Listed below are the gap between filled and empty levels, substitution energy and change in volume per atom of 9 sulfur-doped crystals that contain selenium, as obtained from calculations at the r2SCAN+D3(BJ) level with the unnamed code.

| crystal | crystal structure | defect | gap between filled and empty levels (eV) | substitution energy (eV) | change in volume (%) |
|---|---|---|---|---|---|
| AlCuSe2 | I-42d | S-doped, cell of 32 atoms | 1.64 | −0.53 | −1.02 |
| InSe | P6_3/mmc | S-doped, cell of 32 atoms | 0.89 | −0.17 | −0.64 |
| GaIn3TeSe3 | P3m1 | S-doped, cell of 32 atoms | 0.65 | −0.92 | −1.60 |
| Bi2Se3 | R-3m | S-doped, cell of 35 atoms | 0.63 | −0.11 | −0.56 |
| Bi3SbTe5Se | R3m | S-doped, cell of 40 atoms | 0.62 | 0.01 | −0.41 |
| Sb2Te2Se | R-3m | S-doped, cell of 65 atoms | 0.24 | −0.04 | −0.26 |
| Cu2ZnSnSe4 | I-4 | S-doped, cell of 40 atoms | 0.14 | −0.32 | −0.74 |
| CdSe | rock salt | S-doped, cell of 54 atoms | 0.04 | −0.22 | −0.43 |
| Al3CuP2Se2 | P-4m2 | S-doped, cell of 32 atoms | 0.00 | 0.51 | −0.47 |

S-doped Al3CuP2Se2 shows the highest substitution energy in the set, 0.51 eV, while the lowest substitution energy, −0.92 eV, is found for S-doped GaIn3TeSe3. For most pairs of crystals in the table, the one with the higher substitution energy also has the larger change in volume per atom. An exception is S-doped Bi2Se3. Its substitution energy (−0.11 eV) is higher than that of S-doped CdSe (−0.22 eV), yet its change in volume per atom, −0.56 %, is smaller than the −0.43 % of S-doped CdSe. The tendency is also not borne out by S-doped Al3CuP2Se2 and S-doped Sb2Te2Se. In this case the crystal with the higher substitution energy, S-doped Al3CuP2Se2 at 0.51 eV versus −0.04 eV, has the smaller change in volume per atom, −0.47 % against −0.26 %.